Density and volume per atom of crystals that contain tellurium

These are calculated values, not measured ones: density and volume per atom for 6 crystals that contain tellurium, computed with PBEsol using VASP 6.6.1. The mean atomic mass is given by the composition, so it does not come out of the calculations.

| crystal | density (g/cm³) | mean atomic mass (u) | volume per atom (Å³) |
|---|---|---|---|
| ZnCdTeSe (Pmn2_1) | 5.7 | 96.09 | 28.0 |
| ZnCdTe2 (R3m) | 5.7 | 108.25 | 31.4 |
| GeSbTe3 (R3m) | 6.6 | 115.44 | 28.9 |
| GeSb2Te4 (P1) | 6.3 | 118.08 | 31.2 |
| GeSb2Te4 (I-4m2) | 6.4 | 118.08 | 30.7 |
| CdHg7Te8 (F-43m) | 7.6 | 158.58 | 34.6 |

There is a tendency for the density to be higher where the mean atomic mass is higher. Compare GeSb2Te4 (P1) with GeSbTe3: at 118.08 u against 115.44 u, the mean atomic mass of GeSb2Te4 (P1) is higher, while its density of 6.3 g/cm³ is lower than the 6.6 g/cm³ of GeSbTe3. The volume per atom explains why GeSb2Te4 (P1) ends up less dense than GeSbTe3 despite its heavier atoms: 31.2 Å³ versus 28.9 Å³. With density equal to mean atomic mass over volume per atom, the larger volume decides the comparison.